### Computed refractive index, volume per atom and density for crystals that contain lithium

This memo covers 12 crystals that contain lithium. Their refractive index, volume per atom and density come from r2SCAN+D3(BJ) calculations run in the unnamed code and are given in the table that follows.

| crystal | structure | long-wavelength refractive index | volume per atom (Å³) | density (g/cm³) |
|---|---|---|---|---|
| LiHO | P4/nmm | 1.499 | 8.3 | 1.6 |
| Li2O | antifluorite | 1.653 | 7.7 | 2.1 |
| LiScO2 | R-3m | 1.859 | 12.3 | 2.8 |
| Na7LiSe4 | P-43m | 1.891 | 24.4 | 2.7 |
| KLiSe | P4/nmm | 1.931 | 23.6 | 2.9 |
| Na3Li5Se4 | P-43m | 1.950 | 20.6 | 2.8 |
| LiTaO3 | R-3 | 1.977 | 11.0 | 7.1 |
| LiNbO3 | R-3 | 2.048 | 10.9 | 4.5 |
| LiTaO3 | cubic perovskite | 2.162 | 12.1 | 6.5 |
| KLiTa2O6 | Fm-3m | 2.188 | 12.4 | 6.8 |
| LiGa2AgSe4 | I-4 | 2.520 | 23.6 | 5.0 |
| LiTaO2 | P6_3/mmc | 2.716 | 9.3 | 9.8 |

In most rows, a higher refractive index is paired with a higher density. Treat this as a tendency, not a rule. When LiGa2AgSe4 and LiTaO3 (R-3) are compared, the tendency is reversed: LiGa2AgSe4 has the higher refractive index, 2.520 against 1.977, yet its density is lower, 5.0 g/cm³ against 7.1 g/cm³. Na3Li5Se4 and LiTaO3 (R-3) have nearly the same refractive index (1.950 and 1.977), but clearly different density: 2.8 g/cm³ against 7.1 g/cm³. The refractive index spans a range from 1.499 for LiHO up to 2.716 for LiTaO2. The mean refractive index is 2.261 among the 4 crystals that contain tantalum and 1.919 among those that do not.